The volume per atom, Poisson's ratio, Debye temperature and density shown for these 13 crystals that contain selenium are calculated values, obtained with WC in SIESTA.

| crystal | structure | volume per atom (Å³) | Poisson's ratio | elastic Debye temperature (K) | density (g/cm³) |
|---|---|---|---|---|---|
| Mg2TeSe | R3m | 30.25 | 0.359 | 205.9 | 3.50 |
| BaLi2Se2 | I4/mmm | 22.73 | 0.247 | 277.6 | 4.52 |
| Mg3SnSe4 | Pm-3m | 22.70 | 0.249 | 330.3 | 4.64 |
| NaLiCu2Se2 | P4mm | 17.58 | 0.292 | 257.1 | 4.96 |
| LiSbSe2 | R-3m | 22.80 | 0.237 | 276.5 | 5.22 |
| InAgSeS | R3m | 20.81 | 0.354 | 237.3 | 6.66 |
| CdHg3Se4 | P-43m | 29.14 | 0.400 | 137.8 | 7.34 |
| Pb4SeS3 | Pm-3m | 26.97 | 0.268 | 227.5 | 7.73 |
| Hg2TeSe | R3m | 32.09 | 0.378 | 138.7 | 7.86 |
| Pb2SeS | P4/mmm | 27.69 | 0.271 | 214.3 | 7.88 |
| Pb2SeS | R-3m | 27.55 | 0.273 | 222.1 | 7.92 |
| Pb4Se3S | Pm-3m | 28.37 | 0.269 | 212.8 | 8.03 |
| Hg4TeSe3 | Cmmm | 24.40 | 0.355 | 178.8 | 9.92 |

No other crystal in the table reaches the Debye temperature of Mg3SnSe4, 330.3 K, and none falls below that of CdHg3Se4, 137.8 K. Sorting the table by Debye temperature reveals a broad trend: crystals with a higher Debye temperature mostly have a lower Poisson's ratio. One pair that goes against it is InAgSeS and Pb4Se3S. Although InAgSeS has the higher Debye temperature, 237.3 K compared with 212.8 K, its Poisson's ratio of 0.354 is higher than the 0.269 of Pb4Se3S. Comparing Mg3SnSe4 with LiSbSe2 gives one more exception. The higher Debye temperature belongs to Mg3SnSe4, at 330.3 K against 276.5 K, but its Poisson's ratio of 0.249 is still higher than the 0.237 of LiSbSe2. Among the 3 crystals that contain mercury, the mean Debye temperature is 151.8 K, compared with 246.1 K among the others.